The table lists the maximum atomic spin moment, mean nearest-neighbour distance, density and formation energy of 9 crystals that contain boron, calculated with PBEsol in VASP 6.6.1.

| crystal | structure | max. spin moment of an atom (μB) | mean nearest-neighbour distance (Å) | density (g/cm³) | formation energy (eV/atom) |
|---|---|---|---|---|---|
| CeGa3B3 | R3m | 1.0 | 1.970 | 5.356 | 0.170 |
| CrFe2B3 | Amm2 | 1.6 | 1.957 | 6.823 | -0.467 |
| YCo4B | P6/mmm | 1.6 | 2.225 | 7.849 | -0.325 |
| Fe7CoB4 | Cmm2 | 1.8 | 2.111 | 7.956 | -0.370 |
| GdNi2B2C | I4/mmm | 6.8 | 1.853 | 7.994 | -0.543 |
| FeCoB | Fmmm | 1.8 | 2.105 | 8.164 | -0.344 |
| Fe2CoPdB2 | Pma2 | 2.2 | 2.146 | 8.795 | -0.208 |
| Co3PdB2 | Fmm2 | 0.9 | 2.143 | 9.177 | -0.148 |
| Fe3PtB4 | Imm2 | 1.3 | 1.975 | 9.915 | -0.285 |

The maximum atomic spin moment is largest for GdNi2B2C, at 6.8 μB, and smallest for Co3PdB2, at 0.9 μB. In most pairs of crystals, the one with the higher formation energy has the smaller maximum atomic spin moment. The trend fails for Fe2CoPdB2 against CrFe2B3. With the higher formation energy (-0.208 eV/atom against -0.467 eV/atom), Fe2CoPdB2 has the larger maximum atomic spin moment (2.2 μB against 1.6 μB).